**Surface energy and work function for films with (10-11) faces**

For each of 6 films with (10-11) faces, the file records the surface energy and work function as calculated with PBEsol using the unnamed code.

| crystal | crystal structure | film | surface energy (J/m²) | work function (eV) |
|---|---|---|---|---|
| Pt3Ru2(10-11) | R-3m | 4.7 Å | 2.555 | 5.270 |
| ZrCo6Si6(10-11) | P6/mmm | 11.0 Å | 2.325 | 5.012 |
| Co2Ni2Cu(10-11) | R-3m | 4.2 Å | 2.664 | 4.787 |
| NbB2(10-11) | P6/mmm | 16.6 Å | 2.136 | 4.470 |
| LiFe6Ge4(10-11) | R-3m | 8.4 Å | 1.829 | 3.746 |
| ZrO(10-11) | P-62m | 5.2 Å | 1.723 | 3.237 |

Of the crystals listed, ZrO(10-11) has the lowest surface energy (1.723 J/m²) and Co2Ni2Cu(10-11) the highest (2.664 J/m²). There is a broad tendency for a larger work function to go with a higher surface energy. The trend does not hold for Pt3Ru2(10-11) and Co2Ni2Cu(10-11). Although Pt3Ru2(10-11) has the larger work function of the two (5.270 eV versus 4.787 eV), its surface energy of 2.555 J/m² is lower than that of Co2Ni2Cu(10-11) (2.664 J/m²).